**Crystals that contain palladium: density, density of states near the Fermi level and mean nearest-neighbour distance**

Table 1 lists the density, density of states near the Fermi level and mean nearest-neighbour distance of 12 crystals that contain palladium, calculated at the PBE level with CP2K.

\begin{tabular}{lrrrr}
\hline
crystal & structure & density (g/cm³) & DOS within 0.2 eV of the Fermi level (states/eV per atom) & mean nearest-neighbour distance (Å) \\
\hline
PdPt & P4/mmm & 16.1 & 1.907 & 2.796 \\
PdWGe & P-62m & 12.9 & 0.708 & 2.504 \\
NiPdP & P-62m & 8.4 & 0.671 & 2.350 \\
Pd2Ge & P6\_3/mmc & 10.2 & 0.598 & 2.623 \\
SrGa2Pd2 & I4/mmm & 7.0 & 0.581 & 2.733 \\
Pd2Pt2Te2SeS & P3m1 & 9.8 & 0.528 & 2.704 \\
LiPd2Ge & Heusler & 8.5 & 0.474 & 2.646 \\
MgPd & CsCl type & 6.6 & 0.442 & 2.781 \\
PdPtSn8 & C222 & 8.2 & 0.410 & 2.850 \\
TiPdGe2 & Pmn2\_1 & 7.5 & 0.392 & 2.612 \\
PdSn4 & Ccce & 7.6 & 0.348 & 2.854 \\
CoPdSi4 & P4/mmm & 5.3 & 0.230 & 2.359 \\
\hline
\end{tabular}

The density ranges from 5.3 g/cm³ for CoPdSi4 to 16.1 g/cm³ for PdPt. A higher density is, for most entries, accompanied by a higher density of states near the Fermi level. Exceptions do occur. PdPtSn8 has a higher density than SrGa2Pd2 (8.2 g/cm³ against 7.0 g/cm³), yet its density of states near the Fermi level is lower (0.410 states/eV per atom against 0.581 states/eV per atom). In PdSn4 and MgPd we find one more exception: PdSn4 has the higher density (7.6 g/cm³ vs. 6.6 g/cm³), while its density of states near the Fermi level is lower (0.348 states/eV per atom vs. 0.442 states/eV per atom). Averaged over the 3 crystals that contain platinum, the density is 11.4 g/cm³. The remaining ones average 8.2 g/cm³.